In this example we consider 9 crystals that contain zirconium. For each of them the transverse speed of sound, Poisson's ratio and longitudinal speed of sound were calculated at the PET-OMat-S level using UPET, and the results are collected in the following table.

| crystal | structure | transverse speed of sound (km/s) | Poisson's ratio | longitudinal speed of sound (km/s) |
|---|---|---|---|---|
| Zr3TiRe8 | P3m1 | 2.1 | 0.385 | 4.785 |
| ZrNb3C2 | Cm | 3.0 | 0.335 | 6.039 |
| ZrSiO4 | C2 | 3.1 | 0.289 | 5.641 |
| Zr2NbNiSi4 | Pm | 3.4 | 0.302 | 6.314 |
| Zr3Hf2N5 | C2/m | 3.7 | 0.269 | 6.558 |
| Zr7WN8 | P-3m1 | 3.7 | 0.297 | 6.976 |
| ZrTa4C5 | C2/m | 3.8 | 0.238 | 6.537 |
| Zr2Nb2WC5 | R-3m | 4.3 | 0.244 | 7.472 |
| ZrNb3N4 | Pmm2 | 4.4 | 0.278 | 7.968 |

- The transverse speed of sound ranges from 2.1 km/s for Zr3TiRe8 to 4.4 km/s for ZrNb3N4.
- There is a general tendency for the transverse speed of sound to be higher where the longitudinal speed of sound is higher.
- The trend does not hold for Zr7WN8 and ZrTa4C5. Although the longitudinal speed of sound of Zr7WN8 is higher (6.976 km/s compared with 6.537 km/s), its transverse speed of sound of 3.7 km/s is lower than the 3.8 km/s of ZrTa4C5.
- It is useful to divide the table into two groups. For the 3 crystals that contain nitrogen, the mean transverse speed of sound is 3.9 km/s. For the other crystals it is 3.3 km/s.